Calculated band gaps for crystals that contain indium

We calculated the band gaps of 11 crystals that contain indium with PW91, using Quantum ESPRESSO. The results are collected in the table. All calculations started from structures that had been relaxed with PBEsol. The mean atomic mass was not a result of the calculations. It follows from the formula.

```json
[
  {"crystal": "AlGaInAs3 (Fdd2)", "band gap (eV)": 0.50, "mean atomic mass (u)": 72.72},
  {"crystal": "In4As3P (Pmm2)", "band gap (eV)": 0.00, "mean atomic mass (u)": 89.38},
  {"crystal": "InAuSb2 (P3m1)", "band gap (eV)": 0.00, "mean atomic mass (u)": 138.83},
  {"crystal": "InBN2 (R3m)", "band gap (eV)": 0.91, "mean atomic mass (u)": 38.41},
  {"crystal": "GaInO3 (R3)", "band gap (eV)": 1.71, "mean atomic mass (u)": 46.51},
  {"crystal": "In2CuAg3Au2 (Pmm2)", "band gap (eV)": 0.00, "mean atomic mass (u)": 126.34},
  {"crystal": "In3BN4 (P3m1)", "band gap (eV)": 0.20, "mean atomic mass (u)": 51.41},
  {"crystal": "YGaIn2N4 (I-4)", "band gap (eV)": 1.06, "mean atomic mass (u)": 55.54},
  {"crystal": "GaInAsP (R3m)", "band gap (eV)": 0.00, "mean atomic mass (u)": 72.61},
  {"crystal": "InAlN2 (P3m1)", "band gap (eV)": 1.02, "mean atomic mass (u)": 42.45},
  {"crystal": "YSc3Ga3In2N9 (P31m)", "band gap (eV)": 1.88, "mean atomic mass (u)": 43.81}
]
```

Crystals with a larger band gap mostly had a lower mean atomic mass, though not in every case. The trend did not hold for GaInO3 and InBN2: GaInO3 had the larger band gap (1.71 eV, against 0.91 eV for InBN2), but its mean atomic mass, 46.51 u, was higher than that of InBN2, 38.41 u. We split the table into the 3 crystals that contain arsenic and the rest. Their mean band gaps were 0.17 eV and 0.85 eV.